This page collects calculated density and formation energy for 6 crystals that contain copper. The calculations used PBE in VASP 6.6.1.

| crystal | structure | density (g/cm³) | formation energy (eV/atom) |
|---|---|---|---|
| BaSrCuO3 | C2/m | 5.70 | -2.01 |
| Cu2GePbSe4 | I-4 | 5.73 | -0.23 |
| MgCuSbBr | P4/mmm | 5.13 | -0.20 |
| Ni3CuSn2 | P-6m2 | 9.12 | -0.07 |
| Zn7Cu3 | C2 | 7.83 | -0.06 |
| Cu9AuSn2 | P3m1 | 9.15 | 0.24 |

Of all entries, Cu9AuSn2 has the highest density, 9.15 g/cm³. MgCuSbBr has the lowest one, 5.13 g/cm³. The formation energy tends to follow the density. Higher values of one mostly come with higher values of the other.

An example against the trend: BaSrCuO3 has a density of 5.70 g/cm³, MgCuSbBr one of 5.13 g/cm³. The formation energy of BaSrCuO3 is -2.01 eV/atom, which is lower than -0.20 eV/atom for MgCuSbBr. The density of BaSrCuO3 (5.70 g/cm³) is close to that of Cu2GePbSe4 (5.73 g/cm³). The formation energy, however, is -2.01 eV/atom for BaSrCuO3 and -0.23 eV/atom for Cu2GePbSe4.